The table lists 9 crystals of space group Imma with their net spin moment per atom outside the frozen 4f shells and formation energy, calculated with PBE in VASP.

| crystal | net moment per atom, without frozen 4f (μB) | formation energy (eV/atom) |
|---|---|---|
| Tb3Co5Si | 0.3 | −0.222 |
| TbV2Ir3 | 0.1 | −0.483 |
| NdCo3Si2 | 0.0 | −0.650 |
| PrCo3Si2 | 0.0 | −0.629 |
| DyCrB2 | 0.0 | −0.171 |
| Pr3GaCo5 | 0.6 | 0.009 |
| TbMnReGe2 | 0.0 | −0.387 |
| LaPr2Mn5Ge | 1.8 | 0.179 |
| DyFe3B | 1.0 | −0.149 |

A mean net spin moment per atom outside the frozen 4f shells of 0.8 μB holds for the 3 crystals that contain praseodymium, against 0.2 μB for the rest. The net spin moment per atom outside the frozen 4f shells and the formation energy tend to rise together: a larger net spin moment per atom outside the frozen 4f shells usually means a higher formation energy. For TbV2Ir3 and DyCrB2, the net spin moment per atom outside the frozen 4f shells is 0.1 μB and 0.0 μB, and the formation energy is −0.483 eV/atom and −0.171 eV/atom. Here the crystal with the larger net spin moment per atom outside the frozen 4f shells has the lower formation energy, against the tendency.